### Crystals that contain zinc: shear modulus, volume per atom and electronic permittivity

Using VASP with PBEsol, shear modulus, volume per atom and electronic permittivity were computed for 12 crystals that contain zinc, and these values make up the table below.

| crystal | shear modulus (GPa) | volume per atom (Å³) | electronic relative permittivity |
|---|---|---|---|
| MgZnSi2O6 (R3) | 102.32 | 8.937 | 3.49 |
| LiZnAlF6 (P312) | 47.51 | 10.058 | 2.25 |
| HfZn2GeO6 (R3) | 94.95 | 10.479 | 4.68 |
| MgZnF4 (I4_1md) | 42.22 | 11.282 | 2.27 |
| CaZnO2 (C2/m) | 61.61 | 11.737 | 4.51 |
| Sc4ZnCdO8 (F-43m) | 64.22 | 12.382 | 4.58 |
| La2ZnO4 (I4/mmm) | 61.36 | 13.574 | 5.25 |
| Mg2ZnCdS4 (R-3m) | 43.04 | 17.633 | 7.12 |
| ZnBeSe2 (P-4m2) | 37.97 | 19.555 | 6.69 |
| Mg2Zn3SeS4 (R3m) | 24.47 | 21.160 | 5.47 |
| MgZnCd2S4 (Pm) | 19.82 | 22.791 | 5.55 |
| MgZnBeTe3 (P3m1) | 20.18 | 27.648 | 7.38 |

Of all entries, MgZnSi2O6 shows the highest shear modulus (102.32 GPa), while MgZnCd2S4 shows the lowest (19.82 GPa). Next, set volume per atom against shear modulus. On the whole, the crystals with a larger volume per atom are those with a lower shear modulus. Sc4ZnCdO8 runs against this trend. Its volume per atom is larger than that of LiZnAlF6 (12.382 Å³ against 10.058 Å³), yet its shear modulus is higher (64.22 GPa against 47.51 GPa).